Computed values of the mean nearest-neighbour distance, shear modulus, formation energy and isotopically pure lattice thermal conductivity at 300 K are given for 9 crystals that contain indium. We used PBEsol within VASP 6.6.1.

\begin{tabular}{lrrrrr}
\hline
crystal & structure & mean nearest-neighbour distance (Å) & shear modulus (GPa) & formation energy (eV/atom) & lattice thermal conductivity at 300 K, single isotopes (W/(m K)) \\
\hline
Ga2InSb3 & Imm2 & 2.673 & 26.33 & -0.0967 & 13 \\
In5As4P & Imm2 & 2.602 & 27.48 & -0.1941 & 21 \\
In2CuAsTe2 & I-4m2 & 2.600 & 22.18 & -0.2117 & 9 \\
GaIn2P3 & Imm2 & 2.420 & 37.63 & -0.2577 & 41 \\
Lu2InN3 & P-3m1 & 2.338 & 110.42 & -1.2500 & 14 \\
Sc2GaInN4 & R-3m & 2.216 & 99.61 & -1.0053 & 7 \\
InN & wurtzite & 2.157 & 53.67 & -0.0306 & 123 \\
ScAl2InN4 & P2/m & 2.108 & 146.55 & -1.0715 & 14 \\
GaInB2N4 & I-4 & 1.713 & 150.09 & -0.5700 & 37 \\
\hline
\end{tabular}

The shear modulus spans from 22.18 GPa for In2CuAsTe2 to 150.09 GPa for GaInB2N4. Crystals with a higher shear modulus tend to have a smaller mean nearest-neighbour distance. The trend is not strict.

The trend does not hold for Lu2InN3 and InN. Lu2InN3 has a shear modulus of 110.42 GPa, which is higher than the 53.67 GPa of InN. Its mean nearest-neighbour distance of 2.338 Å is still larger than the 2.157 Å of InN. We separate the 5 crystals that contain nitrogen from the rest. Their mean shear modulus is 112.07 GPa, against 28.41 GPa for the others.